**Crystals that contain palladium: formation energy and density of states near the Fermi level**

r2SCAN calculations in VASP supply the formation energy and density of states near the Fermi level for the 14 crystals that contain palladium of this table. The mean atomic mass is not a calculated result but follows from the formula.

| crystal | structure | formation energy (eV/atom) | mean atomic mass (u) | DOS within 0.2 eV of the Fermi level (states/eV per atom) |
|---|---|---|---|---|
| InNiCuPd | Pmmm | -0.2202 | 85.87 | 0.306 |
| Cu4Pd | I4/m | -0.0721 | 72.12 | 0.302 |
| ZrPd7As2 | I4/mmm | -0.5761 | 98.60 | 0.414 |
| TaPd8 | I4/mmm | -0.3306 | 114.70 | 0.716 |
| YPd2Sb2 | P4/nmm | -0.7812 | 109.05 | 0.466 |
| BePd | CsCl type | -0.5834 | 57.72 | 0.397 |
| PdGe | zinc blende | 0.0365 | 89.53 | 0.451 |
| PdPtSbI | P3m1 | -0.2049 | 137.54 | 0.431 |
| AuPd2Sn | Heusler | -0.3640 | 132.13 | 0.370 |
| Pd2Pt7 | P-31m | -0.0191 | 175.38 | 1.807 |
| FePdTe2 | P-3m1 | -0.1250 | 104.37 | 0.613 |
| NiPdRuSi6 | Imm2 | -0.3148 | 48.30 | 0.226 |
| Pd4Si3Ge | Pm | -0.4869 | 72.82 | 0.239 |
| Ag3Pd3Sn2 | R3m | -0.2691 | 110.04 | 0.311 |

At 1.807 states/eV per atom, the density of states near the Fermi level of Pd2Pt7 is the highest in the table. That of NiPdRuSi6, at 0.226 states/eV per atom, is the lowest. The density of states near the Fermi level and the mean atomic mass mostly rise together across the table. Compared with AuPd2Sn, PdGe has the higher density of states near the Fermi level (0.451 states/eV per atom against 0.370 states/eV per atom) and still the lower mean atomic mass (89.53 u against 132.13 u).